Using CP2K with PBE, the longitudinal speed of sound and mean nearest-neighbour distance were calculated for 13 crystals of four elements, and the results are gathered in the table.

| crystal | structure | longitudinal speed of sound (km/s) | mean nearest-neighbour distance (Å) |
|---|---|---|---|
| Al2GaAsP2 | Imm2 | 6.44 | 2.40 |
| TiSnPb2O6 | P4/mmm | 5.56 | 2.16 |
| TiSi2SnO8 | Immm | 8.90 | 1.85 |
| Li3NbTeS3 | R3m | 2.81 | 2.41 |
| AlBPN | Pmc2_1 | 9.76 | 1.79 |
| ZnCd2SeS2 | P3m1 | 4.08 | 2.52 |
| YNbGe2O8 | I-4 | 6.88 | 1.87 |
| SnPb3Se2S2 | Pmmm | 3.57 | 3.03 |
| K2NbSbO6 | Fm-3m | 7.79 | 2.18 |
| Sr2ZrTiO6 | Fm-3m | 7.54 | 2.17 |
| GaInHgTe4 | I-4 | 2.67 | 2.74 |
| GaBPN | P3m1 | 8.52 | 1.79 |
| ZrSnPb2O6 | P4/mmm | 5.52 | 2.25 |

- There is a general trend for the longitudinal speed of sound to be lower where the mean nearest-neighbour distance is larger.
- Still, there are departures from the trend, such as K2NbSbO6 and TiSnPb2O6. Here K2NbSbO6 has the larger mean nearest-neighbour distance, at 2.18 Å against 2.16 Å, while its longitudinal speed of sound is higher, at 7.79 km/s against 5.56 km/s.
- On average, the longitudinal speed of sound comes to 3.49 km/s for the 3 crystals that contain sulfur and to 6.96 km/s for the others.